Listed below are 19 films with (100) faces together with their ionisation energy and minimum direct gap. The values come from HSE06@PBE calculations performed in GPAW. The geometries were taken from an earlier relaxation performed with LDA.

| crystal | crystal structure | film | ionisation energy (eV) | minimum direct gap (eV) |
|---|---|---|---|---|
| IrSbS(100) | Pmn2_1 | 3.8 Å | 5.244 | 0.853 |
| B3PN2(100) | Imm2 | 4.1 Å | 6.454 | 1.195 |
| GaIn2P3(100) | Imm2 | 6.0 Å | 5.643 | 1.612 |
| In3AsP2(100) | Imm2 | 8.3 Å | 5.466 | 1.838 |
| GaAlP2(100) | P-4m2 | 9.6 Å | 5.964 | 2.035 |
| Ga3AsP2(100) | I-4m2 | 7.7 Å | 5.555 | 2.339 |
| Zr2TeSO2(100) | P2_1 | 11.6 Å | 5.752 | 2.349 |
| Mg2ZnO3(100) | P2_1/m | 5.1 Å | 7.729 | 2.625 |
| Cd2SeS(100) | Pmn2_1 | 6.2 Å | 6.499 | 2.807 |
| Al3As2P(100) | I-4m2 | 3.9 Å | 6.164 | 2.948 |
| Zn3SeS2(100) | Imm2 | 3.8 Å | 6.695 | 3.899 |
| Li3AlGa2O6(100) | C2/m | 4.3 Å | 6.186 | 3.923 |
| Ga2O3(100) | – | 12 Å, Ga at the surface | 8.323 | 4.194 |
| ZrHfO4(100) | Pmmn | 5.3 Å | 5.681 | 4.266 |
| PbClF(100) | P4/nmm | 6.0 Å | 6.783 | 4.439 |
| SnSiO4(100) | P-42_1m | 4.4 Å | 9.300 | 4.610 |
| HfO2(100) | P4_2/nmc | 3.5 Å | 7.212 | 5.737 |
| Li2HfO3(100) | C2/m | 4.7 Å | 7.045 | 6.011 |
| RbGaF4(100) | I-4m2 | 14.8 Å | 10.331 | 7.288 |

Among the crystals listed, RbGaF4(100) has the largest minimum direct gap, at 7.288 eV, while IrSbS(100) has the smallest, at 0.853 eV. A larger minimum direct gap usually goes with a higher ionisation energy in this table.

A case that does not fit is the comparison of ZrHfO4(100) (minimum direct gap 4.266 eV, ionisation energy 5.681 eV) with Mg2ZnO3(100) (minimum direct gap 2.625 eV, ionisation energy 7.729 eV), where the larger minimum direct gap is accompanied by a lower ionisation energy. A further exception is Ga3AsP2(100) compared with B3PN2(100): the minimum direct gap of Ga3AsP2(100) is larger (2.339 eV against 1.195 eV), yet its ionisation energy is lower (5.555 eV against 6.454 eV). For Ga2O3(100) the minimum direct gap is 4.194 eV and the ionisation energy 8.323 eV. For ZrHfO4(100) the values are 4.266 eV and 5.681 eV, so only the ionisation energy differs appreciably.